## Calculated volume per atom and density of crystals that contain cobalt

For 11 crystals that contain cobalt, the volume per atom and density were computed with PET-OMat-S using UPET 0.3.1, and the results are collected in the following table.

| crystal | structure | volume per atom (Å³) | density (g/cm³) |
|---|---|---|---|
| MnFe3Co2 | Cmmm | 11.35 | 8.30 |
| MnCrCo2Ge2 | P-3m1 | 12.35 | 8.30 |
| CoNiIr | P3m1 | 12.42 | 13.80 |
| TiCo2WO8 | Amm2 | 13.03 | 5.07 |
| Fe3Co4Ni2Sn3 | P-3m1 | 13.46 | 9.01 |
| Co2NiRuSi8 | C2/m | 13.60 | 5.11 |
| Co2AgSn | Heusler | 14.49 | 9.87 |
| CoPt5Si5Ge | Pm | 14.52 | 11.89 |
| MnCoSn | P6_3/mmc | 14.85 | 8.67 |
| Nb2FeCoS2 | Pm | 15.11 | 6.68 |
| Zr6Al2Co | P-62m | 20.24 | 6.02 |

When the density is compared with the volume per atom across the table, no systematic trend emerges. The relation used is density = mean atomic mass / volume per atom, with the mass in u and the volume in Å³. Multiplication by 1.6605 yields the density in g/cm³. The volumes per atom range from 11.35 Å³ for MnFe3Co2 to 20.24 Å³ for Zr6Al2Co. Fe3Co4Ni2Sn3 and Co2NiRuSi8 have nearly the same volume per atom (13.46 Å³ and 13.60 Å³) but clearly different densities (9.01 g/cm³ and 5.11 g/cm³).